**Table of minimum direct gap and ionisation energy for films that contain rubidium**

The table holds minimum direct gap and ionisation energy for 11 films that contain rubidium. The values come from PBE calculations run in CP2K 2026.2.

| crystal | crystal structure | film | minimum direct gap (eV) | ionisation energy (eV) |
|---|---|---|---|---|
| CsRbAu2Se2(010) | Amm2 | 7.2 Å | 1.642 | 4.250 |
| RbKY2F8(11-20) | – | 8 Å, Rb at the surface | 6.468 | 7.567 |
| RbF(001) | rock salt | 5.7 Å | 4.777 | 5.532 |
| RbKCl2(110) | P4/mmm | 19.7 Å | 4.763 | 6.050 |
| RbTlSnF6(11-20) | P3m1 | 12.4 Å | 4.785 | 7.889 |
| Rb2PdC2(11-20) | P-3m1 | 5.5 Å | 1.102 | 1.411 |
| RbAsF6(11-20) | R-3 | 3.9 Å | 4.948 | 9.079 |
| Rb2KScH6(110) | Fm-3m | 9.7 Å | 2.749 | 4.717 |
| RbO(010) | Immm | 11.9 Å | 0.905 | 2.383 |
| Cs4RbF5(010) | C2/m | 6.4 Å | 3.689 | 4.675 |
| RbKGeF6(11-20) | P3m1 | 11.7 Å | 5.198 | 7.767 |

Minimum direct gap ranges from 0.905 eV for RbO(010) to 6.468 eV for RbKY2F8(11-20). The tendency is clear but not strict: a larger minimum direct gap usually means a higher ionisation energy.

RbKY2F8(11-20) goes against this: its minimum direct gap is larger than that of RbTlSnF6(11-20) (6.468 eV against 4.785 eV), yet its ionisation energy is lower (7.567 eV against 7.889 eV). Mean minimum direct gap: 4.978 eV for the 6 crystals that contain fluorine, 2.232 eV for the rest.